## Band gap, effective hole mass and effective electron mass for a set of crystals that contain aluminium

The table below lists the band gap, effective hole mass and effective electron mass of 7 crystals that contain aluminium, calculated with LDA in CP2K 2026.2. The structures used here come from an earlier relaxation with r2SCAN+D3(BJ), not with the method of the present calculations. Unlike the other columns, the mean atomic mass comes straight from the formula and not from the calculations.

```
crystal      structure  mean atomic mass (u)  band gap (eV)  hole mass (mₑ)  electron mass (mₑ)
Al2Ga6TeSe7       P3m1                  72.0            0.5             0.3                 0.1
Al4Se3S           P3m1                  47.1            1.1             0.5                 0.5
AlB5N6           P-62m                  13.8            3.7             0.9                 0.9
Al4B4PN7          Pmm2                  17.5            1.5             1.1                 0.7
AlB6N7            Fmm2                  13.6            3.1             1.1                 0.5
AlGa2BN4          Pmm2                  29.2            2.2             1.4                 0.3
Al2Ge4O11          P-1                  30.6            2.2             3.0                 0.4
```

As a tendency, a crystal with a higher mean atomic mass has a smaller band gap. Not every pair fits. Take Al2Ge4O11 (mean atomic mass 30.6 u, band gap 2.2 eV) and Al4B4PN7 (mean atomic mass 17.5 u, band gap 1.5 eV): Al2Ge4O11 has the higher mean atomic mass, yet its band gap is larger.

The largest band gap in the table belongs to AlB5N6 and the smallest band gap to Al2Ga6TeSe7. Among the crystals in the table, 4 contain boron. Their mean band gap is 2.6 eV, compared with 1.3 eV for all others. These calculations cannot decide whether each crystal can be made in practice, and a few of them exist only on paper.